This entry collects mean nearest-neighbour distance and density for 15 crystals that contain aluminium. The values come from revTPSS calculations carried out in VASP 6.6.1. The mean atomic mass given for each crystal follows from its formula alone.

```
crystal    structure  mean nearest-neighbour distance (Å)  mean atomic mass (u)  density (g/cm³)
Al2AsP          P3m1                               2.3987                  40.0             3.05
ScAlN2          P3m1                               1.9462                  25.0             3.31
Ti4Nb3Al9     P4/mmm                               2.8053                  44.6             4.61
GaAlN2         P-4m2                               1.9118                  31.2             4.70
AlBSb2         P-4m2                               2.4241                  70.3             4.97
InAlN2          P3m1                               1.9565                  42.5             5.39
AlB3Sb4        P-43m                               2.3604                  68.3             5.45
Al2TlAsC        P4mm                               2.2794                  69.1             5.59
Al6CuIr        P-6m2                               2.4844                  52.2             5.70
Al4Pt           Ccce                               2.5318                  60.6             5.82
Al2Ru           Fddd                               2.5699                  51.7             6.25
Al2CoRu         P4mm                               2.5083                  53.5             7.21
Ta3Al5        P4/mmm                               2.7895                  84.7             8.76
Al5W3         P4/mmm                               2.6866                  85.8             9.51
TaAl            Cmmm                               2.8042                 104.0            10.53
```

The highest density here belongs to TaAl (10.53 g/cm³), and the lowest to Al2AsP (3.05 g/cm³). Where the mean atomic mass is higher, the density is usually higher too, although the relation is not strict. Compare AlBSb2 and Al2Ru: the mean atomic mass is higher for AlBSb2 (70.3 u as opposed to 51.7 u), yet the density of AlBSb2 is lower, at 4.97 g/cm³ against 6.25 g/cm³. Although the atoms of AlBSb2 are heavier, it is the less dense of the two, because they take up more room: 23.517 Å³ per atom against 13.737 Å³ for Al2Ru. Density is mean atomic mass divided by volume per atom, so the larger volume more than offsets the extra mass. The same departure is seen for Al2TlAsC relative to Al2CoRu, where Al2TlAsC has the higher mean atomic mass (69.1 u against 53.5 u) and yet a density that is lower (5.59 g/cm³ versus 7.21 g/cm³). More room per atom, 20.498 Å³ against 12.325 Å³, explains why Al2TlAsC is less dense than Al2CoRu although its atoms are heavier. Density being mean atomic mass divided by volume per atom, the volume wins out here.